Here the calculated elastic constant C12, transverse speed of sound and estimated Vickers hardness are shown for 7 elemental crystals. The values come from PET-OMat-S calculations carried out in UPET.

| crystal | structure | C12 (GPa) | transverse speed of sound (km/s) | estimated Vickers hardness (GPa) |
|---|---|---|---|---|
| Sn | diamond | 26.44 | 1.81 | 2.65 |
| Ge | P6_3/mmc | 30.68 | 2.84 | 6.13 |
| Ge | diamond | 35.36 | 2.89 | 6.33 |
| Si | Ia-3 | 46.11 | 4.49 | 7.69 |
| Si | diamond | 56.27 | 5.11 | 9.03 |
| C | R-3 | 24.53 | 11.58 | 71.21 |
| C | diamond | 136.34 | 11.88 | 74.47 |

The highest estimated Vickers hardness in the table belongs to C (diamond) (74.47 GPa), and the lowest to Sn (2.65 GPa). The order of the crystals by estimated Vickers hardness is the same as their order by transverse speed of sound, for every crystal in the table.